### The density and minimum optical phonon frequency of crystals of space group Fd-3m

We calculated the density and minimum optical phonon frequency of 12 crystals of space group Fd-3m. The calculations used PBEsol and were run in VASP. Unlike the other columns, the mean atomic mass was not calculated. It is taken from the formula.

| crystal | mean atomic mass (u) | density (g/cm³) | min. optical phonon at Γ (cm⁻¹) |
|---|---|---|---|
| ZnCu | 64.5 | 8.6 | 153 |
| Nb | 92.9 | 8.5 | 120 |
| AlAg | 67.4 | 6.7 | 110 |
| ZnAu | 131.2 | 13.9 | 100 |
| Y2Hf2O7 | 58.8 | 7.7 | 48 |
| Lu2Si2O7 | 47.1 | 8.0 | 43 |
| SiO2 | 20.0 | 1.9 | -86 |
| Ir | 192.2 | 21.1 | -132 |
| GeO2 | 34.9 | 2.8 | -152 |
| KAlO2 | 24.5 | 2.5 | -178 |
| Al2Si2O7 | 20.2 | 4.0 | -186 |
| CO2 | 14.7 | 2.3 | -406 |

The mean atomic mass and the minimum optical phonon frequency tend to rise together. A higher mean atomic mass usually comes with a higher minimum optical phonon frequency. An exception to the trend: Ir has a higher mean atomic mass than ZnCu (192.2 u against 64.5 u), but a lower minimum optical phonon frequency (-132 cm⁻¹ against 153 cm⁻¹).

GeO2 and SiO2 also break the trend. GeO2 has the higher mean atomic mass (34.9 u against 20.0 u), but its minimum optical phonon frequency is lower (-152 cm⁻¹ against -86 cm⁻¹). ZnCu has the highest minimum optical phonon frequency in the table, 153 cm⁻¹. CO2 has the lowest, -406 cm⁻¹. The mean minimum optical phonon frequency is -131 cm⁻¹ for the 7 crystals that contain oxygen, and 70 cm⁻¹ for the others. Imaginary phonon frequencies are shown in the table with a negative sign. Any such value means that this form of the structure is not stable.